**Table: density of states near the Fermi level and defect formation energy for point defects in crystals that contain niobium**

We ran PBEsol calculations in VASP on 10 point defects in crystals that contain niobium and collected their density of states near the Fermi level and defect formation energy in the table below.

| crystal | crystal structure | defect | DOS within 0.4 eV of the Fermi level (states/eV per atom) | defect formation energy (eV) |
|---|---|---|---|---|
| Nb3Rh | Pm-3n | Nb vacancy, cell of 31 atoms | 0.930 | 2.654 |
| Nb2C | Pnma | Nb vacancy (site 1 of 2), cell of 23 atoms | 0.556 | 4.128 |
| Ti3NbO8 | Cmmm | O vacancy (site 2 of 3), cell of 23 atoms | 0.489 | 5.553 |
| Ti2NbAl9 | C2/m | Al vacancy (site 5 of 5), cell of 35 atoms | 0.460 | 2.751 |
| Nb3CN2 | Immm | C-on-N antisite, cell of 30 atoms | 0.400 | 1.082 |
| NbRe3Te4S4 | R3m | S-on-Re antisite, cell of 24 atoms | 0.394 | 2.571 |
| TaNbMoP3 | P3m1 | O interstitial, +1% biaxial strain in the (0001) plane, cell of 25 atoms | 0.384 | 0.789 |
| TiNbCN | R3m | Ti-on-Nb antisite, cell of 28 atoms | 0.337 | -0.994 |
| HfNbW2O8 | P2/m | W vacancy, cell of 23 atoms | 0.313 | 0.781 |
| TiTaNbC3 | P3m1 | Ti-on-Nb antisite, cell of 24 atoms | 0.312 | -0.715 |

If you sort by density of states near the Fermi level, you will see the defect formation energy climb along with it for most of the crystals, though not for every one. For the Nb vacancy in Nb3Rh and the O vacancy in Ti3NbO8 the rule breaks down. The density of states near the Fermi level is 0.930 states/eV per atom for the Nb vacancy in Nb3Rh and 0.489 states/eV per atom for the O vacancy in Ti3NbO8, while the defect formation energy is 2.654 eV for the Nb vacancy in Nb3Rh and 5.553 eV for the O vacancy in Ti3NbO8, so the defect formation energy of the Nb vacancy in Nb3Rh is lower. Of all the entries, the Nb vacancy in Nb3Rh has the highest density of states near the Fermi level, at 0.930 states/eV per atom, and the Ti-on-Nb antisite in TiTaNbC3 has the lowest, at 0.312 states/eV per atom.